**Films with (0001) faces, calculated ionisation energy, electron affinity and surface energy**

Calculations with PBE in GPAW gave the ionisation energy, electron affinity and surface energy of 6 films with (0001) faces, which are listed here.

```json
[
  {"crystal": "In2O3(0001)", "crystal structure": "R-3c", "film": "14.8 Å", "ionisation energy (eV)": 6.311, "electron affinity (eV)": 5.157, "surface energy (J/m²)": 1.03},
  {"crystal": "In2S3(0001)", "crystal structure": "R-3c", "film": "6.0 Å", "ionisation energy (eV)": 5.949, "electron affinity (eV)": 4.680, "surface energy (J/m²)": 0.23},
  {"crystal": "Tl6TeO6(0001)", "crystal structure": "R-3", "film": "7.5 Å", "ionisation energy (eV)": 5.511, "electron affinity (eV)": 3.710, "surface energy (J/m²)": 0.11},
  {"crystal": "Rb3Bi(0001)", "crystal structure": "P6_3/mmc", "film": "5.8 Å", "ionisation energy (eV)": 2.164, "electron affinity (eV)": 2.004, "surface energy (J/m²)": 0.15},
  {"crystal": "Cu3AgO2(0001)", "crystal structure": "R-3m", "film": "9.2 Å", "ionisation energy (eV)": 5.376, "electron affinity (eV)": 4.471, "surface energy (J/m²)": 0.20},
  {"crystal": "K3P(0001)", "crystal structure": "P6_3/mmc", "film": "20.3 Å", "ionisation energy (eV)": 2.101, "electron affinity (eV)": 1.858, "surface energy (J/m²)": 0.21}
]
```

In2O3(0001) shows the largest electron affinity, 5.157 eV, while K3P(0001) shows the smallest electron affinity, 1.858 eV. In most cases, a higher ionisation energy goes with a larger electron affinity. The tendency does not hold for Tl6TeO6(0001) and Cu3AgO2(0001). The ionisation energy of Tl6TeO6(0001) is higher, 5.511 eV against 5.376 eV, but its electron affinity, 3.710 eV, is smaller than that of Cu3AgO2(0001), 4.471 eV. Crystals that contain oxygen, 3 in number, average an electron affinity of 4.446 eV. The rest average 2.847 eV.